The table below lists the transverse speed of sound, mean nearest-neighbour distance and minimum optical phonon frequency of 9 crystals of two elements, all calculated with PET-OMat-S in UPET.

```json
[
  {"crystal": "VAu7", "structure": "Fm-3m", "transverse speed of sound (km/s)": 0.986, "mean nearest-neighbour distance (Å)": 2.93, "min. optical phonon at Γ (cm⁻¹)": 44},
  {"crystal": "Sr3As2", "structure": "Immm", "transverse speed of sound (km/s)": 1.725, "mean nearest-neighbour distance (Å)": 3.12, "min. optical phonon at Γ (cm⁻¹)": 72},
  {"crystal": "Ga4Ni3", "structure": "C2/m", "transverse speed of sound (km/s)": 2.049, "mean nearest-neighbour distance (Å)": 2.43, "min. optical phonon at Γ (cm⁻¹)": 82},
  {"crystal": "PtIr7", "structure": "Fmm2", "transverse speed of sound (km/s)": 2.123, "mean nearest-neighbour distance (Å)": 2.73, "min. optical phonon at Γ (cm⁻¹)": 85},
  {"crystal": "Hf3P4", "structure": "I-43d", "transverse speed of sound (km/s)": 2.590, "mean nearest-neighbour distance (Å)": 2.66, "min. optical phonon at Γ (cm⁻¹)": 63},
  {"crystal": "Nb3Co", "structure": "Pm-3n", "transverse speed of sound (km/s)": 3.118, "mean nearest-neighbour distance (Å)": 2.62, "min. optical phonon at Γ (cm⁻¹)": 121},
  {"crystal": "Si7Sn", "structure": "P-43m", "transverse speed of sound (km/s)": 4.137, "mean nearest-neighbour distance (Å)": 2.41, "min. optical phonon at Γ (cm⁻¹)": 98},
  {"crystal": "Nb5C6", "structure": "P6_3/mcm", "transverse speed of sound (km/s)": 4.319, "mean nearest-neighbour distance (Å)": 2.22, "min. optical phonon at Γ (cm⁻¹)": 118},
  {"crystal": "VB2", "structure": "P6/mmm", "transverse speed of sound (km/s)": 6.748, "mean nearest-neighbour distance (Å)": 1.92, "min. optical phonon at Γ (cm⁻¹)": 457}
]
```

VB2 has the highest transverse speed of sound in the table, at 6.748 km/s. The lowest transverse speed of sound belongs to VAu7, at 0.986 km/s. On the whole, the mean nearest-neighbour distance goes down as the transverse speed of sound goes up: where the transverse speed of sound is higher, the mean nearest-neighbour distance is mostly smaller. An example that does not fit is Hf3P4, whose transverse speed of sound of 2.590 km/s is higher than the 2.049 km/s of Ga4Ni3, while its mean nearest-neighbour distance, at 2.66 Å, is larger than the 2.43 Å of Ga4Ni3.